## Films with (010) faces that contain indium: density of states near the Fermi level, band gap and surface energy

This table covers 9 films with (010) faces that contain indium. It shows density of states near the Fermi level, band gap and surface energy. Each value is a PBEsol result from GPAW 26.7.0.

| crystal | crystal structure | film | DOS within 0.2 eV of the Fermi level (states/eV per atom) | band gap (eV) | surface energy (J/m²) |
|---|---|---|---|---|---|
| MgIn2(010) | C2/m | 4.3 Å | 0.696 | 0.00 | 0.7 |
| MgIn2Sb(010) | Cm | 6.2 Å | 0.357 | 0.00 | 0.5 |
| InSn(010) | C2/m | 8.5 Å | 0.619 | 0.00 | 0.5 |
| HfIn(010) | Pnma | 4.1 Å | 0.893 | 0.00 | 1.4 |
| In2SbAs(010) | Cm | 8.5 Å | 0.435 | 0.00 | 0.4 |
| Ca2In(010) | Pnma | 5.3 Å | 0.783 | 0.00 | 0.6 |
| InAg2Sn(010) | P2_1/m | 7.4 Å | 0.405 | 0.00 | 0.6 |
| In4AuPdSb4(010) | C222 | 17.7 Å | 0.440 | 0.00 | 0.4 |
| LuYInNi2(010) | Amm2 | 7.7 Å | 0.785 | 0.00 | 1.6 |

The 3 crystals that contain antimony have a mean surface energy of 0.4 J/m². The others average 0.9 J/m². Crystals with a higher surface energy mostly have a higher density of states near the Fermi level as well. The trend is not strict. Not every crystal fits. MgIn2Sb(010) has a higher surface energy than In2SbAs(010) (0.5 J/m² against 0.4 J/m²), but a lower density of states near the Fermi level (0.357 states/eV per atom against 0.435 states/eV per atom). Look also at InAg2Sn(010) and InSn(010). With 0.6 J/m², InAg2Sn(010) has the higher surface energy of the two, while InSn(010) has 0.5 J/m². In density of states near the Fermi level, though, InAg2Sn(010) comes out lower, with 0.405 states/eV per atom against 0.619 states/eV per atom for InSn(010).